Phosphorus-doped crystals: distance to the site's neighbours and maximum gap near the Fermi level

The table below lists the distance to the site's neighbours and maximum gap near the Fermi level of 10 phosphorus-doped crystals, calculated with PBEsol in VASP 6.6.1.

| crystal | crystal structure | defect | mean distance to neighbours (Å) | max. gap near the Fermi level (eV) |
|---|---|---|---|---|
| KBi2SbO6 | R3 | P-doped, cell of 40 atoms | 1.76 | 2.5 |
| Li2BiAsO6 | R3 | P-doped, cell of 40 atoms | 1.74 | 2.0 |
| SnSiO4 | P2_1 | P-doped, cell of 24 atoms | 2.22 | 1.1 |
| Al2Ga3As5 | Cm | P-doped, cell of 30 atoms | 2.38 | 1.1 |
| Al2SbAs | R3m | P-doped, cell of 28 atoms | 2.39 | 0.7 |
| AlB2Sb2As | P3m1 | P-doped, cell of 24 atoms | 1.98 | 0.6 |
| ZnCd3Te3Se | R3m | P-doped, cell of 32 atoms | 2.39 | 0.5 |
| AlGa2SbAs2 | Pmn2_1 | P-doped, cell of 24 atoms | 2.41 | 0.4 |
| GaAgTe2 | I-42d | P-doped, cell of 32 atoms | 2.70 | 0.4 |
| NbInC2 | P6_3mc | P-doped, cell of 32 atoms | 2.43 | 0.3 |

The upper end of the maximum gap near the Fermi level range was 2.5 eV, for P-doped KBi2SbO6. The lower end was 0.3 eV, for P-doped NbInC2. Crystals with a larger maximum gap near the Fermi level generally had a smaller distance to the site's neighbours. The trend did not hold for P-doped Al2Ga3As5 compared with P-doped AlB2Sb2As. Although P-doped Al2Ga3As5 had the larger maximum gap near the Fermi level (1.1 eV versus 0.6 eV), its distance to the site's neighbours (2.38 Å) was larger than that of P-doped AlB2Sb2As (1.98 Å).